A table of minimum direct gaps for crystals of three elements

Using HSE12s in VASP, we calculated the minimum direct gaps of 6 crystals of three elements, and the results are listed below. The structures used here had been relaxed beforehand with a different method, r2SCAN+rVV10. The column for mean atomic mass is taken from the formula of each crystal, not from the calculations.

| crystal | structure | minimum direct gap (eV) | mean atomic mass (u) |
|---|---|---|---|
| AlBN2 | P-6m2 | 3.898 | 16 |
| B2PN | Amm2 | 1.885 | 17 |
| Ge4TeSe3 | P2_1/m | 1.116 | 82 |
| Al2PN | Amm2 | 1.079 | 25 |
| Ga2PN | Amm2 | 0.916 | 46 |
| Ge4Te3Se | Pm | 0.623 | 94 |

Of all entries, AlBN2 has the largest minimum direct gap at 3.898 eV, and Ge4Te3Se has the smallest minimum direct gap at 0.623 eV. A larger minimum direct gap mostly comes with a lower mean atomic mass in this table, though not in every case. Exceptions exist. For Ge4TeSe3, the minimum direct gap is 1.116 eV and the mean atomic mass 82 u, for Al2PN they are 1.079 eV and 25 u, so the minimum direct gap of Ge4TeSe3 is larger while its mean atomic mass is higher. Consider the series B2PN 1.885 eV, Al2PN 1.079 eV, Ga2PN 0.916 eV, where one element moves down its group. Each step lowers the minimum direct gap.